## Minimum direct gaps computed for crystals that contain tin

For 8 crystals that contain tin, the minimum direct gaps given below were obtained from HSE06@PBE calculations performed with GPAW. All structures used here were relaxed beforehand with PBE. The values of the mean atomic mass derive from the formula of each crystal, not from the calculations.

| crystal | minimum direct gap (eV) | mean atomic mass (u) |
|---|---|---|
| SnPbTeS (C2/m) | 0.44 | 121.4 |
| Sn3Pb4Te7 (C2/m) | 0.65 | 148.4 |
| SnS2 (Fd-3m) | 2.10 | 60.9 |
| ZnCd2SnO4 (Pmm2) | 2.50 | 59.1 |
| Si7SnC8 (Pm) | 2.51 | 25.7 |
| Hf5SnN8 (R-3m) | 2.77 | 80.2 |
| SrZrHfSnO6 (R3m) | 4.83 | 57.2 |
| Si3SnO8 (C2/m) | 5.04 | 27.6 |

The largest minimum direct gap in the table is that of Si3SnO8, at 5.04 eV, whereas SnPbTeS, at 0.44 eV, has the smallest. The mean atomic mass tends to be lower where the minimum direct gap is larger, although the trend is not strict. One departure from the trend involves Hf5SnN8 and ZnCd2SnO4: Hf5SnN8 has the larger minimum direct gap of the two (2.77 eV versus 2.50 eV) but the higher mean atomic mass (80.2 u versus 59.1 u).